Elemental crystals: Young's modulus, mean nearest-neighbour distance, Poisson's ratio and transverse speed of sound

We calculated the Young's modulus, mean nearest-neighbour distance, Poisson's ratio and transverse speed of sound of 10 elemental crystals with vdW-DF-cx, using SIESTA. The results are shown in the table below.

| crystal | structure | Young's modulus (GPa) | mean nearest-neighbour distance (Å) | Poisson's ratio | transverse speed of sound (km/s) |
|---|---|---|---|---|---|
| Se | P3_121 | 59 | 2.52 | 0.246 | 2.10 |
| S | Pm-3m | 50 | 2.57 | 0.410 | 2.38 |
| Cu | fcc | 176 | 2.53 | 0.330 | 2.68 |
| W | bcc | 412 | 2.74 | 0.292 | 2.88 |
| Si | P6_3/mmc | 142 | 2.37 | 0.234 | 5.05 |
| Al | fcc | 84 | 2.85 | 0.331 | 3.41 |
| Sn | P6_3/mmc | 55 | 2.85 | 0.275 | 1.98 |
| Ge | P4_32_12 | 116 | 2.53 | 0.192 | 2.94 |
| Au | fcc | 109 | 2.90 | 0.404 | 1.43 |
| Ti | fcc | 104 | 2.88 | 0.354 | 2.85 |

Of all the crystals in the table, S has the highest Poisson's ratio, at 0.410, and Ge has the lowest Poisson's ratio, at 0.192. As a rule, crystals with a larger mean nearest-neighbour distance also have a higher Poisson's ratio, though the rule does not hold in every case. One exception is given by Al and S, with values of mean nearest-neighbour distance of 2.85 Å and 2.57 Å and values of Poisson's ratio of 0.331 and 0.410. Here the crystal with the larger mean nearest-neighbour distance, Al, has the lower Poisson's ratio. Likewise, Sn and Cu do not fit the tendency. The mean nearest-neighbour distance of Sn (2.85 Å) is larger than that of Cu (2.53 Å), while the Poisson's ratio of Sn (0.275) is lower than the Poisson's ratio of Cu (0.330).